Calculated mean nearest-neighbour distance and minimum direct gap of crystals of space group P2_1/c

For 12 crystals of space group P2_1/c, we calculated the mean nearest-neighbour distance and minimum direct gap with LDA in VASP, and the results are collected in the table below. The column of mean atomic masses follows from the composition alone and required no calculation.

```
crystal    mean nearest-neighbour distance (Å)  minimum direct gap (eV)  mean atomic mass (u)
CaLa2HfO6                               2.1374                     4.44                 59.24
SiS2O6                                  1.5714                     5.22                 20.91
FeAsS                                   2.2112                     0.94                 54.28
SrSnS2                                  2.6749                     1.17                 67.61
TaNO                                    2.0139                     2.04                 70.32
SiTe2O6                                 1.8040                     3.63                 42.14
ZrS2                                    2.5068                     0.75                 51.78
LaTaO4                                  2.0200                     3.50                 63.98
HfTiO4                                  1.9546                     2.14                 48.39
La2HfPbO6                               2.1543                     2.66                 75.95
HfS2                                    2.4924                     0.99                 80.87
OsSbSe                                  2.4978                     1.28                130.32
```

The minimum direct gap ranges from 0.75 eV for ZrS2 to 5.22 eV for SiS2O6. Across the table, mean nearest-neighbour distance and minimum direct gap broadly move in opposite directions. One departure from this trend involves CaLa2HfO6 and HfTiO4: although the mean nearest-neighbour distance of CaLa2HfO6 is larger (2.1374 Å versus 1.9546 Å), its minimum direct gap, 4.44 eV, is larger than that of HfTiO4, 2.14 eV. Nor does the tendency hold for SrSnS2 and FeAsS. Here the mean nearest-neighbour distance of SrSnS2, 2.6749 Å, is larger than the 2.2112 Å of FeAsS, but the corresponding minimum direct gap values are 1.17 eV and 0.94 eV, so the minimum direct gap of SrSnS2 is larger. Separating the 7 crystals that contain oxygen from the rest gives mean minimum direct gaps of 3.38 eV and 1.03 eV, respectively.